Here we look at 6 crystals with the rock-salt structure that contain selenium. For each of them the table gives the mean nearest-neighbour distance and bulk modulus, calculated with LDA in VASP.

| crystal | mean nearest-neighbour distance (Å) | bulk modulus (GPa) |
|---|---|---|
| AlSe | 2.6850 | 73.2 |
| GaSe | 2.6930 | 73.7 |
| InSe | 2.8772 | 64.7 |
| ThSe | 2.9263 | 118.6 |
| LaSe | 2.9907 | 83.2 |
| PbSe | 3.0247 | 60.1 |

No clear connection between the bulk modulus and the mean nearest-neighbour distance can be seen among the crystals listed. Of all the crystals listed, ThSe has the highest bulk modulus, at 118.6 GPa. The lowest bulk modulus belongs to PbSe, at 60.1 GPa. In AlSe 73.2 GPa, GaSe 73.7 GPa, InSe 64.7 GPa, where only one element changes down a group, we might expect a steady trend in the bulk modulus, but there is none.